### Elastic constant C44, heat capacity at 300 K, c-axis thermal expansion coefficient at 300 K and elastic constant C11 of crystals that contain selenium, calculated values

The table below gives the elastic constant C44, heat capacity at 300 K, c-axis thermal expansion coefficient at 300 K and elastic constant C11 of 6 crystals that contain selenium, all calculated with PBEsol in VASP.

```json
[
  {"crystal": "Zn2TeSe (R3m)", "C44 (GPa)": 22.4, "isobaric heat capacity at 300 K (J/(K·mol of atoms))": 24.04, "c-axis thermal expansion coefficient at 300 K (×10⁻⁶/K)": 7.0, "C11 (GPa)": 96},
  {"crystal": "HfSnSe (P4/nmm)", "C44 (GPa)": 41.4, "isobaric heat capacity at 300 K (J/(K·mol of atoms))": 24.63, "c-axis thermal expansion coefficient at 300 K (×10⁻⁶/K)": 7.1, "C11 (GPa)": 173},
  {"crystal": "LiInSe2 (R-3m)", "C44 (GPa)": 25.1, "isobaric heat capacity at 300 K (J/(K·mol of atoms))": 24.71, "c-axis thermal expansion coefficient at 300 K (×10⁻⁶/K)": 29.7, "C11 (GPa)": 103},
  {"crystal": "MgPb2SeS2 (P-3m1)", "C44 (GPa)": 44.5, "isobaric heat capacity at 300 K (J/(K·mol of atoms))": 24.81, "c-axis thermal expansion coefficient at 300 K (×10⁻⁶/K)": 23.3, "C11 (GPa)": 94},
  {"crystal": "CdSe (NiAs type)", "C44 (GPa)": 7.0, "isobaric heat capacity at 300 K (J/(K·mol of atoms))": 25.48, "c-axis thermal expansion coefficient at 300 K (×10⁻⁶/K)": 25.0, "C11 (GPa)": 91},
  {"crystal": "SnPb2Se3 (P-3m1)", "C44 (GPa)": 49.1, "isobaric heat capacity at 300 K (J/(K·mol of atoms))": 25.49, "c-axis thermal expansion coefficient at 300 K (×10⁻⁶/K)": 17.6, "C11 (GPa)": 93}
]
```

The elastic constant C11 and the heat capacity at 300 K mostly run opposite: where the elastic constant C11 is higher, the heat capacity at 300 K tends to be lower. Not every pair follows the tendency. HfSnSe has a higher elastic constant C11 than Zn2TeSe (173 GPa against 96 GPa), yet its heat capacity at 300 K of 24.63 J/(K·mol of atoms) is higher than the 24.04 J/(K·mol of atoms) of Zn2TeSe. HfSnSe has the highest elastic constant C11 in the table (173 GPa). The lowest elastic constant C11 belongs to CdSe (91 GPa).